### Tabulated maximum atomic spin moment and gap between filled and empty levels for point defects in crystals that contain oxygen

In the table that follows, 13 point defects in crystals that contain oxygen are listed together with their maximum atomic spin moment and gap between filled and empty levels, as calculated with HSE06+D3(BJ) in the unnamed plane-wave code. Relaxation of the crystal structures had been carried out with PBEsol before the present calculations were made.

\begin{tabular}{lrrrr}
\hline
crystal & crystal structure & defect & max. spin moment of an atom (μB) & gap between filled and empty levels (eV) \\
\hline
ScGaIn2O6 & R3 & Hg-doped, cell of 40 atoms & 0.151 & 0.0 \\
Ba2LaTaO6 & C2/m & Ag-doped, cell of 40 atoms & 0.336 & 1.6 \\
ZnSi2SnO7 & C2 & B-doped, cell of 33 atoms & 0.363 & 1.9 \\
MgZnO2 & Pmn2\_1 & Ag-doped, cell of 32 atoms & 0.384 & 1.1 \\
Mg2Zn3CdO6 & R3 & Mg vacancy (site 2 of 2), cell of 23 atoms & 0.407 & 0.1 \\
TaNbAl2O8 & Cm & Zn-doped, cell of 36 atoms & 0.407 & 1.2 \\
ScAlO3 & R3c & Al vacancy, cell of 39 atoms & 0.539 & 0.9 \\
HfTi3O8 & Cm & 12.5\% N & 0.574 & 2.1 \\
AlGaO3 & Cm & Ga vacancy (6-fold site), cell of 29 atoms & 0.645 & 0.6 \\
NbVO5 & Cc & Cl-doped, cell of 28 atoms & 0.657 & 2.2 \\
MgZnSn2O6 & R3 & Cu-doped, cell of 40 atoms & 0.693 & 0.0 \\
Lu2NbVO8 & I-4 & Li interstitial, cell of 25 atoms & 0.722 & 0.8 \\
TiSnO4 & Cmmm & V-doped, cell of 24 atoms & 0.814 & 3.1 \\
\hline
\end{tabular}

The largest maximum atomic spin moment in the table is found for V-doped TiSnO4 (0.814 μB), and the smallest maximum atomic spin moment for Hg-doped ScGaIn2O6 (0.151 μB). Within this set of crystals, the maximum atomic spin moment shows no evident dependence on the gap between filled and empty levels.